## Crystals of space group P2/m that contain molybdenum: lattice parameter b and density of states near the Fermi level

Here you find calculated lattice parameter b and density of states near the Fermi level for 7 crystals of space group P2/m that contain molybdenum. The method is LDA, and the program is Quantum ESPRESSO. The mean atomic mass is taken from the formula. It is not a result of the calculations.

```
crystal,mean atomic mass (u),b (Å),DOS within 0.2 eV of the Fermi level (states/eV per atom)
ReMoC2S2,61.72,3.0087,0.4
HfCrMo2,105.60,4.2851,0.8
ScCrMo2,72.21,4.2574,1.0
Nb2WMo,116.40,4.4862,0.6
ReMoTe2C2,93.56,3.1489,0.5
ZrCrMo2,83.78,4.3068,0.8
ReMoSe2C2,77.35,3.0609,0.4
```

Crystals with a larger lattice parameter b tend to have a higher mean atomic mass as well. Not all crystals follow it. ScCrMo2 has a larger lattice parameter b than ReMoTe2C2, 4.2574 Å versus 3.1489 Å. Its mean atomic mass, however, is lower: 72.21 u versus 93.56 u.